This table covers 6 point defects in crystals that contain bismuth. For each crystal it gives the change in volume per atom, distance to the site's neighbours and density of states near the Fermi level. The values come from calculations with PBEsol in VASP.

```
crystal     crystal structure                                            defect  change in volume (%)  mean distance to neighbours (Å)  DOS within 0.4 eV of the Fermi level (states/eV per atom)
GaIn2BiP2                P3m1  12.5% Se, −1% biaxial strain in the (0001) plane                 1.339                             2.68                                                      0.190
Ga4BiAs3                 Pmm2                                          8.33% Si                -0.523                             2.40                                                      0.095
NiAuSn6Bi2                 C2                                          16.7% In                -0.554                             3.04                                                      0.455
LuBi                rock salt                                          12.5% Si                -2.830                             2.89                                                      0.245
Bi                       R-3m                                          12.5% Pb                -3.713                             3.28                                                      0.455
BaBiO3                   C2/m                                          12.5% Pb                -0.543                             2.22                                                      0.122
```

The density of states near the Fermi level and the distance to the site's neighbours tend to rise together. There may be exceptions. Compare BaBiO3 with 12.5% Pb with Ga4BiAs3 with 8.33% Si. BaBiO3 with 12.5% Pb has a density of states near the Fermi level of 0.122 states/eV per atom, Ga4BiAs3 with 8.33% Si one of 0.095 states/eV per atom. Still, BaBiO3 with 12.5% Pb has a smaller distance to the site's neighbours, with 2.22 Å against 2.40 Å.